## Computed volume per atom and density of crystals of space group R3m

For 11 crystals of space group R3m, the table gives the volume per atom and density as calculated with PET-MAD-S 1.6. The calculations were run in UPET. The mean atomic mass is given by the formula alone, so it is not a calculated result.

```
crystal     volume per atom (Å³)  density (g/cm³)  mean atomic mass (u)
VGe2B                     13.927             6.17                    52
Al5Sb3P2                  25.730             3.63                    56
K4HgAsP                   36.782             2.99                    66
Sc2Hf3PC4                 13.637             8.58                    70
Al3GaSb3As                27.675             4.43                    74
TlSiP                     24.756             5.89                    88
TaSiGe2                   22.859             6.43                    89
ZrHf2CN                   14.729            10.69                    95
Mg2Cd3Te5                 34.576             4.92                   102
BaZnGaPt                  24.476             7.93                   117
CdPbTeSe                  28.731             7.60                   132
```

Of all the crystals here, ZrHf2CN has the highest density (10.69 g/cm³), while K4HgAsP has the lowest (2.99 g/cm³). The volume per atom and the density mostly move in opposite directions here: when the volume per atom is larger, the density tends to be lower. BaZnGaPt and VGe2B go against this. The volume per atom of BaZnGaPt is larger (24.476 Å³ against 13.927 Å³), but its density is higher than that of VGe2B (7.93 g/cm³ against 6.17 g/cm³). BaZnGaPt is the denser of the two even though it has the larger volume per atom, because its atoms are heavier on average: 117 u against 52 u for VGe2B.